The following values of surface energy and density of states near the Fermi level were computed for 9 films with (100) faces. All calculations were performed with PBEsol in GPAW 26.7.0.

| crystal | crystal structure | film | surface energy (J/m²) | DOS within 0.2 eV of the Fermi level (states/eV per atom) |
|---|---|---|---|---|
| TiVO4(100) | I-4m2 | 3.7 Å | 0.53 | 0.6 |
| SrSnP(100) | P4/nmm | 4.3 Å | 0.73 | 0.4 |
| TaNb3O8(100) | Cmmm | 6.9 Å | 1.01 | 0.4 |
| LaAl2Pd2(100) | P4/nmm | 6.6 Å | 1.32 | 0.7 |
| TiGaSb(100) | Fdd2 | 7.9 Å | 1.41 | 0.8 |
| CoCuGe2(100) | Pmn2_1 | 8.7 Å | 1.59 | 0.6 |
| TiAl2(100) | Cmmm | 5.9 Å | 1.90 | 0.7 |
| TiSi2(100) | Cmcm | 5.3 Å | 2.30 | 0.8 |
| TiO(100) | C2/m | 7.9 Å | 2.30 | 0.7 |

A tendency can be seen in the table: where the surface energy is higher, the density of states near the Fermi level is usually higher too. An exception to this is found in TiO(100) and TiGaSb(100). The surface energy of TiO(100) is higher (2.30 J/m² against 1.41 J/m²), yet its density of states near the Fermi level is lower, at 0.7 states/eV per atom compared with 0.8 states/eV per atom.